Below are the Debye temperature, Poisson's ratio and elastic constant C44 of 16 crystals of space group R-3m. All values were calculated with SevenNet-0 using SevenNet.

| crystal | elastic Debye temperature (K) | Poisson's ratio | C44 (GPa) |
|---|---|---|---|
| Ti3Nb2N5 | 592 | 0.34 | 165 |
| HfNbB2 | 432 | 0.34 | 138 |
| TaVCN | 367 | 0.39 | 79 |
| Sc3Zn2AlO8 | 585 | 0.30 | 64 |
| Zn2AlGa3O8 | 537 | 0.32 | 60 |
| FeNi2Pt | 336 | 0.37 | 53 |
| TaCo2Ni | 305 | 0.40 | 48 |
| CuPtO2 | 329 | 0.35 | 45 |
| Mg2Ni3B | 446 | 0.34 | 36 |
| Pb2TeSe | 168 | 0.29 | 32 |
| InFe2Co4Pb | 264 | 0.41 | 29 |
| HfZn3Al3 | 284 | 0.33 | 25 |
| In2PTe | 214 | 0.29 | 24 |
| Ba2Pt3O8 | 212 | 0.40 | 15 |
| ScAuO2 | 278 | 0.39 | 13 |
| Cs2Sc2SO3 | 190 | 0.40 | 8 |

- With 592 K, Ti3Nb2N5 has the highest Debye temperature listed, while Pb2TeSe has the lowest at 168 K.
- The table shows a tendency for a higher Debye temperature to go along with a higher elastic constant C44.
- Against the tendency, ScAuO2 has a higher Debye temperature than Pb2TeSe (278 K against 168 K) and still an elastic constant C44 that is lower, 13 GPa against 32 GPa.
- The 3 crystals that contain aluminium have a mean Debye temperature of 469 K, the others one of 318 K.